Here we look at 19 crystals of three elements. For each one, the elastic constant C44 and Debye temperature were computed with LDA, using VASP 6.6.1, and the results are collected in the table.

| crystal | structure | C44 (GPa) | elastic Debye temperature (K) |
|---|---|---|---|
| LiAuSn2 | P-3m1 | 29 | 174.3 |
| ZnHg3Te4 | P-4m2 | 24 | 156.1 |
| LiAlSe2 | R-3m | 32 | 385.5 |
| MgPtSb | half-Heusler | 42 | 250.0 |
| LaScO3 | P-6m2 | 29 | 391.0 |
| AgInTe2 | I-42d | 22 | 167.6 |
| Si3SnC4 | P-43m | 196 | 842.7 |
| BaAgAs | P6_3/mmc | 32 | 252.3 |
| Al2SbAs | P-4m2 | 44 | 326.9 |
| AlInO3 | R3c | 101 | 636.4 |
| Na2PdC2 | P-3m1 | 10 | 336.3 |
| SrZrO3 | cubic perovskite | 75 | 586.8 |
| AlBN2 | R3m | 125 | 1091.9 |
| InPS4 | I-4 | 22 | 242.3 |
| AlOs2Mo | Heusler | 146 | 398.8 |
| LiZnN | half-Heusler | 86 | 694.2 |
| HfTi2Fe | P4/mmm | 49 | 342.8 |
| GaInP2 | P-4m2 | 55 | 357.5 |
| GaTlSe2 | I4/mcm | 18 | 182.1 |

The highest elastic constant C44 belongs to Si3SnC4 (196 GPa), the lowest to Na2PdC2 (10 GPa). As a rough rule, crystals with a higher Debye temperature also tend to have a higher elastic constant C44.

The trend breaks for Na2PdC2 and LiAuSn2: Na2PdC2 has a higher Debye temperature (336.3 K, against 174.3 K for LiAuSn2), but the elastic constant C44 of Na2PdC2 is lower, at 10 GPa against 29 GPa. For LaScO3, the Debye temperature is 391.0 K and the elastic constant C44 is 29 GPa. For AlOs2Mo, the Debye temperature is 398.8 K, close to that of LaScO3, but the elastic constant C44 is 146 GPa.